**Results for crystals that contain nitrogen: density of states near the Fermi level, Fermi velocity and net spin moment per atom**

Calculated values of density of states near the Fermi level, Fermi velocity and net spin moment per atom are given below for 7 crystals that contain nitrogen. All were obtained with PBE in SIESTA 5.4.2.

| crystal | structure | DOS within 0.2 eV of the Fermi level (states/eV per atom) | mean Fermi velocity (×10⁵ m/s) | net moment per atom (μB) |
|---|---|---|---|---|
| TiCrN2 | P4/mmm | 0.34 | 5.6 | 0.632 |
| TaCrN2 | P3m1 | 0.47 | 3.7 | 0.347 |
| NbCrN2 | P4/mmm | 0.49 | 5.5 | 0.633 |
| TaMnN2 | P-6m2 | 0.56 | 2.2 | 0.603 |
| VMnN2 | R-3m | 0.66 | 3.6 | 0.888 |
| TiNbCN | P3m1 | 0.74 | 2.4 | 0.000 |
| FeNiN | P4/mmm | 0.75 | 2.7 | 0.848 |

The density of states near the Fermi level is highest for FeNiN, with 0.75 states/eV per atom, and lowest for TiCrN2, with 0.34 states/eV per atom. The density of states near the Fermi level and the Fermi velocity tend to move in opposite directions, a higher density of states near the Fermi level usually being accompanied by a lower Fermi velocity. One departure from this is found for FeNiN compared with TaMnN2. The density of states near the Fermi level is higher for FeNiN (0.75 states/eV per atom against 0.56 states/eV per atom), but the Fermi velocity is higher (2.7 ×10⁵ m/s against 2.2 ×10⁵ m/s). The 3 crystals that contain chromium have a mean density of states near the Fermi level of 0.43 states/eV per atom, the others one of 0.68 states/eV per atom.